Below are 15 crystals of four elements. The density and volume per atom shown for them are PBEsol results from GPAW. The mean atomic mass is the exception among the columns. It follows from the formula alone.

| crystal | density (g/cm³) | volume per atom (Å³) | mean atomic mass (u) |
|---|---|---|---|
| TiNb2MoN4 (P2/m) | 7.919 | 10.11 | 48.21 |
| KAlRu2O6 (Imm2) | 5.686 | 10.64 | 36.42 |
| Sc2AlInN4 (Pmm2) | 5.493 | 10.87 | 35.97 |
| SrTiCuH6 (F-43m) | 3.354 | 11.28 | 22.79 |
| BaCaTi2O6 (Fm-3m) | 5.087 | 12.05 | 36.91 |
| MnCoNi3Pd3 (P-4m2) | 10.133 | 12.48 | 76.15 |
| Rb2MgZnH6 (Fm-3m) | 3.520 | 12.58 | 26.67 |
| CaZrSeO2 (P4/mmm) | 4.455 | 18.06 | 48.45 |
| YGaTe2H2 (Pmm2) | 6.101 | 18.86 | 69.31 |
| Cu3AsSe2S2 (Cmm2) | 5.178 | 19.55 | 60.95 |
| Si3Ge3SnC (Pm) | 4.550 | 19.75 | 54.11 |
| BaSnCO (P3m1) | 5.785 | 20.38 | 71.01 |
| Mg2Sn2SeS3 (Pm) | 4.453 | 21.50 | 57.65 |
| CdAg2GeSe4 (Aem2) | 5.777 | 25.75 | 89.58 |
| Sc2GeTe3Se (Imm2) | 5.540 | 26.73 | 89.19 |

In the table, Sc2GeTe3Se has the largest volume per atom. That value is 26.73 Å³. At the other end sits TiNb2MoN4, with 10.11 Å³. Put the mean atomic mass next to the volume per atom. Where the mean atomic mass is higher, the volume per atom is mostly larger as well. Not every pair follows this. For MnCoNi3Pd3, the mean atomic mass is 76.15 u, above the 54.11 u of Si3Ge3SnC. But the volume per atom of MnCoNi3Pd3 is 12.48 Å³, which is smaller than the 19.75 Å³ of Si3Ge3SnC. Likewise for TiNb2MoN4 compared with Rb2MgZnH6. The higher mean atomic mass belongs to TiNb2MoN4, with 48.21 u against 26.67 u. Its volume per atom should then follow the tendency. Instead it is smaller, with 10.11 Å³ against 12.58 Å³ for Rb2MgZnH6. 3 of the crystals contain germanium. Their average volume per atom comes to 24.08 Å³. The other crystals average 14.86 Å³. Compare TiNb2MoN4 and CaZrSeO2. Their mean atomic mass is nearly the same, 48.21 u and 48.45 u. Their volume per atom is clearly different, 10.11 Å³ and 18.06 Å³.